Calculated volume per atom and maximum zone-centre phonon frequency without LO shift for 8 crystals that contain titanium. Method: AM05. Code: VASP 6.6.1. Mean atomic mass was taken from the chemical formula. No calculation involved.

| crystal | volume per atom (Å³) | mean atomic mass (u) | max. phonon at Γ, no LO shift (cm⁻¹) |
|---|---|---|---|
| TiNiSb (half-Heusler) | 16.828 | 76 | 227.68 |
| TiTaRu2 (P4/mmm) | 14.697 | 108 | 279.00 |
| TiTaW2 (P4mm) | 16.016 | 149 | 283.62 |
| TiRu2Mo (P4/mmm) | 14.187 | 86 | 284.89 |
| SrTiO3 (P4mm) | 11.906 | 37 | 544.38 |
| TiSnPb2O6 (P4/mmm) | 12.786 | 68 | 739.74 |
| TiO2 (rutile) | 10.407 | 27 | 788.28 |
| TiO2 (P4_2/mnm) | 10.402 | 27 | 788.89 |

Where the volume per atom is larger, the maximum zone-centre phonon frequency without LO shift is mostly lower. TiTaW2 and TiTaRu2 go against this. Volume per atom: 16.016 Å³ for TiTaW2, 14.697 Å³ for TiTaRu2. Maximum zone-centre phonon frequency without LO shift: 283.62 cm⁻¹ for TiTaW2, 279.00 cm⁻¹ for TiTaRu2. So TiTaW2 has the larger volume per atom but the higher maximum zone-centre phonon frequency without LO shift.